We take 8 films with (010) faces that contain phosphorus and compare their surface energy, band gap and ionisation energy, calculated with PBEsol using ABINIT.

```
crystal,crystal structure,film,surface energy (J/m²),band gap (eV),ionisation energy (eV)
Ga3InP4(010),Cm,7.8 Å,0.8,1.17,5.33
Al4GaAsP4(010),Cm,7.8 Å,0.9,1.20,5.61
AlGa5P6(010),Cm,17.3 Å,0.9,0.95,5.38
AlGa2As2P(010),Cm,7.9 Å,0.8,1.03,5.24
AlGa2AsP2(010),Cm,3.9 Å,0.7,1.79,5.60
Al3GaP4(010),Cm,9.6 Å,0.9,1.67,5.72
AlGa2InP4(010),Cm,9.8 Å,0.7,1.51,5.45
Al2GaP3(010),Imm2,11.6 Å,1.0,1.16,5.55
```

Al3GaP4(010) has the highest ionisation energy in the table, 5.72 eV, while AlGa2As2P(010) has the lowest, 5.24 eV. As the band gap goes up, the ionisation energy mostly goes up with it. Ga3InP4(010) breaks this: its band gap is larger than that of AlGa5P6(010), 1.17 eV against 0.95 eV, yet its ionisation energy is lower, 5.33 eV against 5.38 eV.